**Maximum shift of a host atom, defect formation energy and outward shift of the neighbours across a set of cadmium vacancies**

Each row of the table is one of 19 cadmium vacancies, and the columns give the maximum shift of a host atom, defect formation energy and outward shift of the neighbours. These numbers were not measured but calculated, with PET-OMat-S in UPET.

```
crystal        crystal structure                                                defect  max. shift of a host atom (Å)  defect formation energy (eV)  mean outward shift of neighbours (Å)
CsCdF3          cubic perovskite                          Cd vacancy, cell of 39 atoms                            0.2                         6.690                                  0.19
MgCdSn2O6                     R3                          Cd vacancy, cell of 39 atoms                            0.2                         5.315                                  0.07
Ga2CdO4                   spinel                          Cd vacancy, cell of 27 atoms                            0.1                         5.118                                  0.05
Mg2ZnCdO4                   P3m1                          Cd vacancy, cell of 31 atoms                            0.2                         4.462                                  0.12
Cd4SeS3                     Pmm2            Cd vacancy (next to 4 S), cell of 31 atoms                            0.1                         3.887                                 −0.05
Cd4Hg2SeS5                  P3m1            Cd vacancy (site 4 of 4), cell of 35 atoms                            0.2                         3.539                                 −0.04
Cd4Se3S                    P-43m                          Cd vacancy, cell of 31 atoms                            0.2                         3.391                                 −0.15
MgZnCdO3                    P3m1                          Cd vacancy, cell of 23 atoms                            0.1                         3.312                                  0.10
ZnCd5Se6                      R3            Cd vacancy (site 3 of 3), cell of 23 atoms                            0.4                         3.252                                 −0.11
ZnCdSeS                     P3m1   Cd vacancy (next to 3 S and 1 Se), cell of 31 atoms                            0.2                         3.069                                 −0.17
ZnCd2Hg2S5                    Cm            Cd vacancy (site 1 of 2), cell of 49 atoms                            0.3                         3.045                                 −0.15
Zn2Cd4Se3S3                 P3m1            Cd vacancy (site 3 of 4), cell of 35 atoms                            0.3                         2.785                                 −0.21
Mg2ZnCd2Te5                   Cm            Cd vacancy (site 1 of 2), cell of 29 atoms                            0.2                         2.620                                 −0.21
ZnCdTeSe                    P3m1                          Cd vacancy, cell of 35 atoms                            0.2                         2.433                                 −0.17
Mg2ZnCd4HgTe8               Imm2                          Cd vacancy, cell of 31 atoms                            0.3                         2.343                                 −0.20
ZnCd5Te5S                   P3m1            Cd vacancy (site 3 of 5), cell of 35 atoms                            0.3                         2.316                                 −0.22
Zn2Cd3TeSe4                 Imm2  Cd vacancy (next to 2 Se and 2 Te), cell of 29 atoms                            0.9                         2.005                                 −0.37
TiCdNiTe4                      –                   Cd vacancy, sheet, cell of 27 atoms                            0.5                         0.455                                 −0.19
Al8Cd2NiPt                  P2/m            Cd vacancy (site 2 of 2), cell of 23 atoms                            0.6                         0.211                                 −0.33
```

As a rule, crystals with a larger outward shift of the neighbours also have a higher defect formation energy, though the rule does not hold in every case. One exception is given by the Cd vacancy in MgZnCdO3 and the Cd vacancy in Cd4SeS3, with values of outward shift of the neighbours of 0.10 Å and −0.05 Å and values of defect formation energy of 3.312 eV and 3.887 eV. Here the crystal with the larger outward shift of the neighbours, the Cd vacancy in MgZnCdO3, has the lower defect formation energy. For these defects, which are all neutral, the energies are based on exchanging atoms with the pure elements.